### Computed band gap and effective hole mass of single layers that contain chlorine

Calculations with LDA in SIESTA give the band gap and effective hole mass of 6 single layers that contain chlorine. The table collects the results.

```
crystal       band gap (eV)  hole mass (mₑ)
ZnSiCl6               3.645             1.5
PbClF                 3.277             0.8
ZnPbCl6               1.513             1.2
Zn3SiPb2Cl18          1.299             2.5
Zn3Si2PbCl18          1.245             1.8
AgBiCl2O              0.520             1.2
```

Among these crystals, the effective hole mass of Zn3SiPb2Cl18 is largest, namely 2.5 mₑ. That of PbClF is smallest, namely 0.8 mₑ. Here the band gap does not follow the effective hole mass in any clear way.